**Elastic constant C11, volume per atom and longitudinal speed of sound in a set of crystals that contain germanium**

All 11 crystals that contain germanium in the table were run with MACE-MPA-0 in MACE, and the columns give elastic constant C11, volume per atom and longitudinal speed of sound.

| crystal | structure | C11 (GPa) | volume per atom (Å³) | longitudinal speed of sound (km/s) |
|---|---|---|---|---|
| CdGeO3 | R-3c | 321.8 | 10.763 | 6.267 |
| Mg4SiGeO8 | P3m1 | 153.4 | 11.116 | 7.264 |
| Fe3Ge | Cu3Au type | 205.8 | 12.202 | 5.577 |
| AlCo4Ge3 | R3 | 313.2 | 12.260 | 6.003 |
| NiMoGe | I4mm | 195.3 | 13.217 | 4.779 |
| ThGeO4 | I4_1/amd | 244.1 | 14.642 | 5.638 |
| Hf3Co3Si2Ge | P-6 | 284.6 | 14.787 | 5.444 |
| HoOs2Ge2 | I4/mmm | 217.6 | 18.031 | 4.226 |
| PtGeAs | half-Heusler | 165.7 | 19.015 | 3.986 |
| LaGaGe | P-6m2 | 115.4 | 23.452 | 4.335 |
| Si3GeSn2 | P3m1 | 101.3 | 25.610 | 4.905 |

In general, a higher longitudinal speed of sound goes with a smaller volume per atom in this table. Not every crystal follows the trend. For Si3GeSn2 the longitudinal speed of sound is 4.905 km/s, higher than the 4.226 km/s of HoOs2Ge2, and still its volume per atom (25.610 Å³) is larger than that of HoOs2Ge2 (18.031 Å³). Mg4SiGeO8 has the highest longitudinal speed of sound here (7.264 km/s), and PtGeAs the lowest (3.986 km/s).